Surface energy and mean nearest-neighbour distance for a set of films that contain gold

Each row gives the calculated surface energy and mean nearest-neighbour distance of one of 17 films that contain gold (SevenNet-l3i5, SevenNet).

| crystal | crystal structure | film | surface energy (J/m²) | mean nearest-neighbour distance (Å) |
|---|---|---|---|---|
| InAuAsCl(100) | Pmn2_1 | 8.1 Å | 0.045 | 2.523 |
| InAu3O2(0001) | R-3m | 10.1 Å | 0.141 | 2.093 |
| CoAuSe4(010) | P2_1/c | 6.0 Å | 0.166 | 2.385 |
| Ca3Au(010) | Pnma | 9.7 Å | 0.255 | 3.038 |
| AuSn4(001) | Ccce | 6.7 Å | 0.260 | 2.785 |
| AuBiO3(010) | Ama2 | 19.8 Å | 0.460 | 2.076 |
| Li4Mg2GaAu(11-20) | R3m | 11.5 Å | 0.492 | 2.734 |
| SrAuSi3(100) | I4mm | 4.5 Å | 0.545 | 2.632 |
| Ga2InAu2(0001) | P6_3/mmc | 6.4 Å | 0.595 | 2.654 |
| Mg3Au(0001) | P6_3/mmc | 8.5 Å | 0.609 | 2.774 |
| Al2Tl2CoAu(11-20) | R-3m | 8.4 Å | 0.737 | 2.531 |
| Cu2AuSn(100) | Ama2 | 8.9 Å | 0.740 | 2.621 |
| MnAu2(110) | I4/mmm | 4.7 Å | 0.781 | 2.789 |
| BeAu(001) | P2_13 | 9.3 Å | 0.830 | 2.290 |
| Au2O3(010) | Fdd2 | 6.5 Å | 0.856 | 1.987 |
| Au3Pt(010) | C2/m | 7.1 Å | 1.217 | 2.745 |
| AuPt(110) | P4/mmm | 7.9 Å | 1.266 | 2.763 |

These data show no clear trend of mean nearest-neighbour distance with surface energy. The mean nearest-neighbour distance ranges from 1.987 Å for Au2O3(010) to 3.038 Å for Ca3Au(010).